Here are 11 point defects in crystals that contain boron with their density of states near the Fermi level and defect formation energy. Every value was computed with PBE, and the runs were done in CP2K.

| crystal | crystal structure | defect | DOS within 0.4 eV of the Fermi level (states/eV per atom) | defect formation energy (eV) |
|---|---|---|---|---|
| ZrWBC | R3m | W interstitial, cell of 29 atoms | 0.334 | 7.601 |
| HfB2 | P6/mmm | Hf vacancy, +1.6% biaxial strain in the (0001) plane, cell of 23 atoms | 0.155 | 5.879 |
| YScCo4B4 | P4/mmm | Y-on-Co antisite, cell of 40 atoms | 0.542 | 5.304 |
| ScBAs2 | Cm | As vacancy (site 3 of 6), cell of 35 atoms | 0.343 | 3.381 |
| GaB5PN5 | P3m1 | N vacancy (site 1 of 5), cell of 47 atoms | 0.048 | 3.380 |
| Ta3B2 | P4/mbm | Ta vacancy (12-fold site), cell of 29 atoms | 0.345 | 2.189 |
| Mo3B2 | P4/mbm | Mo vacancy (12-fold site), cell of 29 atoms | 0.508 | 1.447 |
| Zn3BN3 | P4/mmm | N vacancy (6-fold site), cell of 27 atoms | 0.103 | 1.293 |
| Ni2B | I4/mcm | Ni vacancy, cell of 23 atoms | 0.650 | 1.151 |
| B2TeS2 | – | B-on-Te antisite, sheet, cell of 35 atoms | 0.277 | -0.898 |
| Al2RuB6 | R-3m | Al vacancy, cell of 35 atoms | 0.247 | -1.562 |

At the top of the range, the density of states near the Fermi level of the Ni vacancy in Ni2B is highest, at 0.650 states/eV per atom. At the bottom sits the N vacancy in GaB5PN5, with 0.048 states/eV per atom. Sorting by density of states near the Fermi level leaves the defect formation energy without a clear pattern. The energies below are for neutral defects, taking the pure elements as the source and sink of atoms.